# Minimum optical phonon frequency and transverse speed of sound for a set of crystals of four elements

Consider 12 crystals of four elements. For each of them, minimum optical phonon frequency and transverse speed of sound were calculated with SevenNet-l3i5, using SevenNet 0.13.0, and the results are collected in the table.

| crystal | structure | min. optical phonon at Γ (cm⁻¹) | transverse speed of sound (km/s) |
|---|---|---|---|
| CsRbClF | P4mm | 18.21 | 1.10 |
| CoAg4PdSn2 | Pm | 49.76 | 1.39 |
| Al2GaInSe6 | R3 | 29.00 | 1.44 |
| GaHgSbSe | R3m | 29.98 | 1.54 |
| GaCuAgPt | Pmmm | 66.58 | 1.58 |
| LiInSeS | I2_12_12_1 | 74.58 | 2.01 |
| BaCaW2S6 | P4/mmm | -87.92 | 2.08 |
| AlCoCuIr | P3m1 | 65.30 | 2.48 |
| Sr2RuSnO6 | C2/m | 77.30 | 2.78 |
| ZrTiSi3Ge | C2 | 113.54 | 3.48 |
| Y2Sc3GaN6 | P3m1 | 75.25 | 4.35 |
| Zr2V2C3N | R-3m | 97.78 | 4.65 |

Reading down the column, ZrTiSi3Ge has the highest minimum optical phonon frequency, 113.54 cm⁻¹, and BaCaW2S6 the lowest, -87.92 cm⁻¹. If the rows are compared pairwise, the one with the higher transverse speed of sound usually also has the higher minimum optical phonon frequency. BaCaW2S6 runs against this trend. Its transverse speed of sound is higher than that of CoAg4PdSn2 (2.08 km/s against 1.39 km/s), yet its minimum optical phonon frequency is lower (-87.92 cm⁻¹ against 49.76 cm⁻¹). Negative entries in the table of phonon frequencies should be read as imaginary frequencies. Their presence shows that the structure is not stable in the form given.